### Calculated band gap, electron affinity and ionisation energy for films that contain lead

In this example, CP2K 2026.2 and PBE were used to calculate the band gap, electron affinity and ionisation energy for 8 films that contain lead, and the results are collected in the table below. As a preparation step, all crystal structures were relaxed with PBEsol.

```
crystal	crystal structure	film	band gap (eV)	electron affinity (eV)	ionisation energy (eV)
Pb2TeSe(110)	Pmc2_1	15.9 Å	0.348	4.1	4.48
Pb3Te2Se(10-10)	P-3m1	11.6 Å	0.377	4.0	4.40
Pb5Te4Se(110)	I4/mmm	12.8 Å	0.817	3.4	4.24
Pb5TeS4(110)	I4/m	13.4 Å	0.822	3.5	4.28
Pb6SeS5(100)	C2/m	12.6 Å	0.979	3.4	4.36
Pb4TeSe2S(110)	P4mm	6.1 Å	1.054	3.3	4.33
ZnPbPF(100)	P4/nmm	7.9 Å	1.232	3.5	4.71
Pb5Se3S2(100)	I4/mmm	4.3 Å	1.534	3.2	4.72
```

Next, compare electron affinity and band gap. In this table, a larger electron affinity usually goes along with a smaller band gap. Looking closely, ZnPbPF(100) and Pb5Te4Se(110) do not fit the pattern. The electron affinity is 3.5 eV for ZnPbPF(100) and 3.4 eV for Pb5Te4Se(110), while the band gap is 1.232 eV for ZnPbPF(100) and 0.817 eV for Pb5Te4Se(110), so the band gap of ZnPbPF(100) is larger. The largest band gap belongs to Pb5Se3S2(100), at 1.534 eV. At the other end sits Pb2TeSe(110), whose band gap of 0.348 eV is the smallest in the table.